**Calculated maximum atomic spin moment and surface energy of films that contain nickel**

The maximum atomic spin moment and surface energy given here for 9 films that contain nickel come from LDA calculations in Quantum ESPRESSO.

| crystal | crystal structure | film | max. spin moment of an atom (μB) | surface energy (J/m²) |
|---|---|---|---|---|
| FeCoNi(100) | Imm2 | 4.8 Å | 2.74 | 3.0 |
| NiPt(11-20) | R-3m | 9.3 Å | 0.89 | 2.6 |
| FeNi3(111) | Cu3Au type | 4.0 Å | 2.73 | 2.6 |
| Ni5Pd2(100) | C2/m | 8.3 Å | 0.79 | 2.5 |
| MnNiP(010) | Pnma | 5.2 Å | 2.30 | 2.4 |
| NiPd(10-10) | R-3m | 3.8 Å | 0.93 | 2.3 |
| FeNi2Pt(110) | Pmmm | 6.2 Å | 2.89 | 2.3 |
| CoNi2Pd3(100) | C2/m | 6.4 Å | 2.01 | 1.9 |
| CdNiO2(11-20) | P3m1 | 8.1 Å | 1.42 | 0.7 |

The surface energy ranges from 0.7 J/m² for CdNiO2(11-20) to 3.0 J/m² for FeCoNi(100). No clear link between surface energy and maximum atomic spin moment appears here.